**The maximum atomic spin moment and Poisson's ratio of crystals that contain praseodymium**

The table lists 7 crystals that contain praseodymium. For each one it gives the maximum atomic spin moment and Poisson's ratio. All values were calculated with PBE in VASP 6.6.1.

| crystal | max. spin moment of an atom (μB) | Poisson's ratio |
|---|---|---|
| PrN (rock salt) | 1.763 | 0.255 |
| PrMgCd2 (Heusler) | 2.098 | 0.293 |
| PrMg3 (Fm-3m) | 2.107 | 0.218 |
| PrCd3 (Fm-3m) | 2.118 | 0.352 |
| Pr2TiAlO6 (R-3) | 2.126 | 0.306 |
| PrMg2Cd (Heusler) | 2.138 | 0.290 |
| PrTl3 (Cu3Au type) | 2.171 | 0.269 |

The Poisson's ratio and the maximum atomic spin moment vary here without a clear connection. At the top for Poisson's ratio stands PrCd3, with 0.352. At the bottom stands PrMg3, with 0.218. Split the table in two. The 3 crystals that contain cadmium average 0.312 in Poisson's ratio, the rest 0.262.